The table below lists the lattice parameter b and lattice parameter c of 15 crystals of space group Ama2 that contain selenium, as calculated with PBEsol in VASP.

```
crystal,b (Å),c (Å)
CdAg2SiSe4,8.3914,11.3509
CdAg2SnSe2S2,8.2188,11.8622
AlInAg2Se4,8.4394,11.5194
CdAg2SnTe2Se2,8.7972,12.6109
ZrZnCu2Se4,8.8286,9.5402
In2CdSe4,8.2592,11.6051
Ag2HgGeTe3Se,8.7563,12.3140
CuAg2AsSe4,8.1879,9.9571
ZnIn2Se4,8.0317,11.5059
Al2CdTe2Se2,8.5814,11.3475
CuAgHgSnSe4,8.2314,12.1191
CdCu2SnSe4,8.2326,11.5036
MgZnSnSe4,8.1469,11.1925
CuAgHgGeSe4,8.2004,11.1125
GaAgSe2,8.3194,11.4051
```

The lattice parameters b range from 8.0317 Å for ZnIn2Se4 to 8.8286 Å for ZrZnCu2Se4. No tendency linking the lattice parameter c to the lattice parameter b could be identified from these data. Averaged over the 3 crystals that contain tellurium, the lattice parameter b is 8.7116 Å. For the remaining crystals the mean is 8.2906 Å.